## Crystals with the hcp structure and their lattice parameter c and maximum zone-centre phonon frequency without LO shift

For this table we took 15 crystals with the hcp structure and ran LDA calculations in VASP 6.6.1 to get their lattice parameter c and maximum zone-centre phonon frequency without LO shift.

| crystal | c (Å) | max. phonon at Γ, no LO shift (cm⁻¹) |
|---|---|---|
| La | 5.8579 | 82 |
| Y | 5.4909 | 148 |
| Mg | 5.1057 | 256 |
| Zr | 5.0926 | 169 |
| Sc | 4.9870 | 241 |
| Hf | 4.9539 | 112 |
| Au | 4.7501 | 154 |
| Zn | 4.7284 | 164 |
| Ag | 4.6301 | 188 |
| V | 4.6252 | 342 |
| Ir | 4.3984 | 210 |
| Os | 4.3024 | 225 |
| Ru | 4.2222 | 270 |
| Cu | 4.0706 | 270 |
| Ni | 3.9754 | 319 |

V stood out with the highest maximum zone-centre phonon frequency without LO shift of the set, 342 cm⁻¹, and La with the lowest maximum zone-centre phonon frequency without LO shift, 82 cm⁻¹. There was a rough trend the other way round: a larger lattice parameter c tended to come with a lower maximum zone-centre phonon frequency without LO shift.

Take Mg and Zn. Mg had a larger lattice parameter c (5.1057 Å vs. 4.7284 Å) but a higher maximum zone-centre phonon frequency without LO shift (256 cm⁻¹ vs. 164 cm⁻¹), which went against the trend. Likewise, when we put Sc next to Ag, Sc had the larger lattice parameter c at 4.9870 Å compared with 4.6301 Å, but for maximum zone-centre phonon frequency without LO shift it was the other way round from what the trend suggested, with 241 cm⁻¹ for Sc being higher than 188 cm⁻¹ for Ag. The lattice parameter c alone did not settle the maximum zone-centre phonon frequency without LO shift. Ag at 4.6301 Å and V at 4.6252 Å were close in lattice parameter c, yet their maximum zone-centre phonon frequencies without LO shift were 188 cm⁻¹ and 342 cm⁻¹.